Results for crystals that contain iron: net spin moments per atom

This table holds calculated net spin moments per atom for 13 crystals that contain iron, obtained with PBEsol in VASP 6.6.1. Structural relaxation had been done separately, with PBE. Unlike the other columns, the mean atomic mass was fixed by the formula alone.

| crystal | structure | mean atomic mass (u) | net moment per atom (μB) |
|---|---|---|---|
| Fe7Ni | C2/m | 56.2 | 2.249 |
| Fe4Co3Pd | Cmmm | 63.3 | 2.128 |
| MnFeNiPt | Pmmm | 91.1 | 1.788 |
| MnFe2Ni3 | P2/m | 57.1 | 1.754 |
| FeNiPdPt | Pmm2 | 104.0 | 1.127 |
| MnFe2Pd7Pt2 | Pmm2 | 108.5 | 1.101 |
| Fe2Ni2Mo | C2/m | 65.0 | 1.043 |
| TiFeNi3Pt3 | P-4m2 | 108.1 | 0.660 |
| Sc2FeSe4 | spinel | 65.9 | 0.572 |
| NaFe2As2 | I4/mmm | 56.9 | 0.513 |
| FeCu2GeS4 | I-42m | 48.0 | 0.493 |
| LaFePtGe2 | I-4m2 | 107.0 | 0.476 |
| K2FeCuF6 | P4/mmm | 31.2 | 0.457 |

The smallest net spin moment per atom in the table belonged to K2FeCuF6 (0.457 μB), the largest to Fe7Ni (2.249 μB). No clear relation between mean atomic mass and net spin moment per atom showed up in this table. With almost equal mean atomic mass (56.2 u for Fe7Ni, 56.9 u for NaFe2As2), the two differed clearly in net spin moment per atom, at 2.249 μB and 0.513 μB.